Unnamed-code calculations with PBEsol give the substitution energy, maximum gap near the Fermi level and change in volume per atom listed here for 8 point defects in crystals that contain sulfur.

| crystal | crystal structure | defect | substitution energy (eV) | max. gap near the Fermi level (eV) | change in volume (%) |
|---|---|---|---|---|---|
| GeS2 | Fdd2 | Bi-doped, cell of 36 atoms | 1.381 | 1.479 | −5.00 |
| RbLaS2 | R-3m | Y-doped, cell of 28 atoms | 0.075 | 2.466 | −1.58 |
| CdS | R3m | Au-doped, −0.75% biaxial strain in the (111) plane, cell of 32 atoms | 2.343 | 0.649 | −0.49 |
| PtS | P4_2/mmc | P-doped, −0.75% biaxial strain in the (001) plane, cell of 32 atoms | 0.589 | 0.559 | 0.43 |
| In2S3 | R-3c | Y-doped, cell of 30 atoms | −3.540 | 0.681 | 1.13 |
| Cd8Se3S5 | P3m1 | Cl-doped, cell of 48 atoms | 0.400 | 0.514 | 1.21 |
| SnS2 | Fd-3m | Te-doped, cell of 48 atoms | 0.779 | 0.727 | 1.31 |
| Zn2CdHgS4 | P3m1 | Sb-doped, cell of 32 atoms | 2.993 | 0.464 | 3.20 |

Crystals with a larger maximum gap near the Fermi level mostly have a smaller change in volume per atom. Compare Te-doped SnS2 and P-doped PtS: the maximum gap near the Fermi level is larger for Te-doped SnS2 (0.727 eV, against 0.559 eV), but the change in volume per atom is larger (1.31 %, against 0.43 %). Sb-doped Zn2CdHgS4 has the largest change in volume per atom in the table, 3.20 %, and Bi-doped GeS2 the smallest, −5.00 %. The defects carry no charge. Atoms removed or added are exchanged with the pure elements.